Crystals of space group Cmmm and their calculated mean nearest-neighbour distance and formation energy

For 8 crystals of space group Cmmm, the mean nearest-neighbour distance and formation energy given below were obtained from LDA calculations performed in GPAW.

| crystal | mean nearest-neighbour distance (Å) | formation energy (eV/atom) |
|---|---|---|
| Al7Ag | 2.7863 | -0.009 |
| TiMo3 | 2.6664 | -0.081 |
| VMo | 2.5796 | -0.101 |
| Na3Pb2 | 3.2474 | -0.154 |
| VMoGe4 | 2.6288 | -0.237 |
| MgZnO2 | 1.9190 | -2.283 |
| HfGeO4 | 1.9245 | -2.863 |
| TiSiO4 | 1.8157 | -3.173 |

With -0.009 eV/atom, Al7Ag shows the highest formation energy of the crystals listed, whereas TiSiO4 shows the lowest formation energy, -3.173 eV/atom. For the majority of entries, a larger mean nearest-neighbour distance is accompanied by a higher formation energy.

Na3Pb2 and TiMo3 depart from this tendency. Na3Pb2 has the larger mean nearest-neighbour distance (3.2474 Å against 2.6664 Å), yet its formation energy (-0.154 eV/atom) is lower than that of TiMo3 (-0.081 eV/atom). The mean formation energy is -2.773 eV/atom among the 3 crystals that contain oxygen and -0.116 eV/atom among the remainder.